### Band gap, net spin moment per atom and formation energy across crystals of space group R3

We calculated the band gap, net spin moment per atom and formation energy of 8 crystals of space group R3 with PBEsol, using GPAW, and collected the results in the table below. The mean atomic mass comes straight from the formula, not from the calculations.

```
crystal     band gap (eV)  net moment per atom (μB)  mean atomic mass (u)  formation energy (eV/atom)
HfNiBi2O6            1.31                     0.200                  75.1                     -1.7470
HfTiMn2O6            1.26                     0.000                  43.2                     -2.4707
LaFeSb2O6            1.09                     0.500                  53.4                     -1.7091
Mg2TaMoO6            0.61                     0.300                  42.2                     -2.4567
Fe2BiSbO6            0.00                     0.600                  53.8                     -1.2065
MnFeRuBiO6           0.00                     0.795                  51.7                     -1.1399
NbMn2NiO6            0.00                     0.896                  35.7                     -1.7025
FeCo6RuSi8           0.00                     0.105                  45.9                     -0.6680
```

HfTiMn2O6 and Mg2TaMoO6 are almost level in formation energy, at -2.4707 eV/atom and -2.4567 eV/atom. In band gap they are well apart, at 1.26 eV and 0.61 eV. Ordering the crystals by rising formation energy puts them roughly in order of falling band gap. Compare HfNiBi2O6 and HfTiMn2O6. The formation energy is -1.7470 eV/atom for HfNiBi2O6 and -2.4707 eV/atom for HfTiMn2O6, so HfNiBi2O6 has the higher formation energy. Still, its band gap of 1.31 eV is larger than the 1.26 eV of HfTiMn2O6. In the table, 4 crystals contain iron. Their mean band gap is 0.27 eV, compared with 0.80 eV for the rest. Measured band gaps are usually larger than those calculated with PBEsol. These calculations do not show whether all of these crystals can be made. Some of them exist only on paper.